## Computed maximum atomic spin moment, change in volume per atom and maximum gap near the Fermi level of tellurium-doped crystals

The table lists the maximum atomic spin moment, change in volume per atom and maximum gap near the Fermi level of 11 tellurium-doped crystals. I calculated all values with PBEsol in GPAW 26.7.0.

```
crystal    crystal structure                                                               defect  max. spin moment of an atom (μB)  change in volume (%)  max. gap near the Fermi level (eV)
CsICl2                  R-3m                                           Te-doped, cell of 32 atoms                              0.31                −0.607                                 1.3
Cs2IBr                I4/mmm  Te-doped, −0.8% biaxial strain in the (001) plane, cell of 32 atoms                              0.32                 1.023                                 3.0
CsI3                    Pnma                                           Te-doped, cell of 32 atoms                              0.16                 0.275                                 1.1
KNaI2                   R-3m                                           Te-doped, cell of 28 atoms                              0.32                 0.100                                 2.7
SrClF                 P4/nmm                                           Te-doped, cell of 24 atoms                              0.32                 4.503                                 3.9
Li7VAs4                 C2/c                                           Te-doped, cell of 24 atoms                              0.96                 3.202                                 0.7
Cs2BrCl               P4/mmm  Te-doped, +1.2% biaxial strain in the (001) plane, cell of 32 atoms                              0.33                 1.241                                 3.3
CsCl               rock salt                                           Te-doped, cell of 32 atoms                              0.34                 2.333                                 3.3
NaCa2TlI6               Amm2                                           Te-doped, cell of 30 atoms                              0.29                −0.436                                 2.6
MnSe                    R-3m                                           Te-doped, cell of 28 atoms                              3.97                 1.304                                 0.3
NaI                rock salt                                           Te-doped, cell of 32 atoms                              0.30                −0.031                                 2.9
```

Where the change in volume per atom is larger, the maximum atomic spin moment is mostly larger too. An exception to this is Te-doped CsI3. Its change in volume per atom (0.275 %) is larger than that of Te-doped CsICl2 (−0.607 %), yet its maximum atomic spin moment (0.16 μB) is smaller than the 0.31 μB of Te-doped CsICl2.

The same kind of exception appears when I compare Te-doped SrClF with Te-doped MnSe. The change in volume per atom of Te-doped SrClF is 4.503 % and that of Te-doped MnSe is 1.304 %, so Te-doped SrClF has the larger change in volume per atom. Even so, the maximum atomic spin moment of Te-doped SrClF (0.32 μB) is smaller than that of Te-doped MnSe (3.97 μB). The 6 crystals that contain iodine have a mean change in volume per atom of 0.054 %, the others a mean of 2.517 %. Of the crystals in the table, Te-doped SrClF has the largest change in volume per atom, at 4.503 %, and Te-doped CsICl2 has the smallest change in volume per atom, at −0.607 %.